Table of density and mean nearest-neighbour distance for crystals of four elements

The table lists the density and mean nearest-neighbour distance of 17 crystals of four elements. All values were calculated with PET-MAD-S 1.6 in UPET.

| crystal | density (g/cm³) | mean nearest-neighbour distance (Å) |
|---|---|---|
| TaW3C2N2 (Cm) | 15.500 | 2.1885 |
| TaMoCN (P-6m2) | 11.647 | 2.1820 |
| NiCuTeSe (R3m) | 7.643 | 2.5446 |
| Ba2NbInO6 (Fm-3m) | 6.697 | 2.1976 |
| Ti12In2TlSn (P-6m2) | 6.502 | 2.9234 |
| Si3Ge3Pb2C2 (R3m) | 6.189 | 2.2242 |
| TiZn2SnO6 (R3) | 6.085 | 1.9541 |
| BaCaNb2O6 (P4/mmm) | 5.750 | 2.1757 |
| V3Ag2TeS6 (P-62m) | 5.337 | 2.4020 |
| AlGaSbN (Cm) | 5.251 | 2.0975 |
| K2AgWI6 (Fm-3m) | 4.957 | 3.0426 |
| Al3InCd2Se8 (C2) | 4.676 | 2.4523 |
| BaZrAl2O6 (P2_1/m) | 4.523 | 1.8668 |
| Cs3BiSbBr9 (P3m1) | 4.391 | 3.0239 |
| Al2Cu2TeS3 (C2) | 4.135 | 2.3233 |
| CsTi2PC (P4mm) | 3.697 | 2.4100 |
| K2VAgS4 (Fddd) | 2.903 | 2.4882 |

Of all crystals in the table, K2AgWI6 has the largest mean nearest-neighbour distance, at 3.0426 Å. The smallest mean nearest-neighbour distance belongs to BaZrAl2O6, at 1.8668 Å. Knowing the density of a crystal here says little about its mean nearest-neighbour distance.